# A look at minimum direct gap, effective electron mass and effective hole mass in sheets that contain sulfur

The table below gathers 11 sheets that contain sulfur and gives their minimum direct gap, effective electron mass and effective hole mass, all calculated with r2SCAN+D3(BJ) in GPAW.

\begin{tabular}{lrrrr}
\hline
crystal & form & minimum direct gap (eV) & electron mass (mₑ) & hole mass (mₑ) \\
\hline
WMoTe2S2 & 3 layers & 1.31 & 0.474 & 2.57 \\
ZrHfTiS6 & single layer & 1.39 & 0.584 & 0.24 \\
Mo2TeSe2S & single layer & 1.45 & 0.559 & 0.64 \\
Mo4Se7S & single layer & 1.57 & 0.520 & 0.61 \\
ZrSn2S6 & 2 layers & 1.68 & 0.681 & 0.42 \\
WMo3S8 & 2 layers & 1.75 & 0.427 & 1.05 \\
Hf3SeS5 & 3 layers & 1.88 & 0.459 & 0.27 \\
Hf2SnS6 & single layer & 2.01 & 0.471 & 0.44 \\
HfS2 & 2 layers & 2.38 & 0.468 & 0.27 \\
SiS2 & single layer & 2.65 & 0.279 & 0.63 \\
GaInS3 & single layer & 2.69 & 0.407 & 0.81 \\
\hline
\end{tabular}

- There is a general trend linking the two properties. Crystals whose minimum direct gap is larger mostly have an effective electron mass that is smaller.
- The comparison between ZrSn2S6 and WMoTe2S2 breaks the pattern. The minimum direct gap is 1.68 eV for ZrSn2S6 and 1.31 eV for WMoTe2S2, but the effective electron mass of ZrSn2S6, 0.681 mₑ, is larger than the 0.474 mₑ found for WMoTe2S2.
- Likewise, the minimum direct gap of Hf2SnS6 is larger than that of WMo3S8, 2.01 eV against 1.75 eV, and still its effective electron mass is larger, with 0.471 mₑ for Hf2SnS6 compared with 0.427 mₑ for WMo3S8.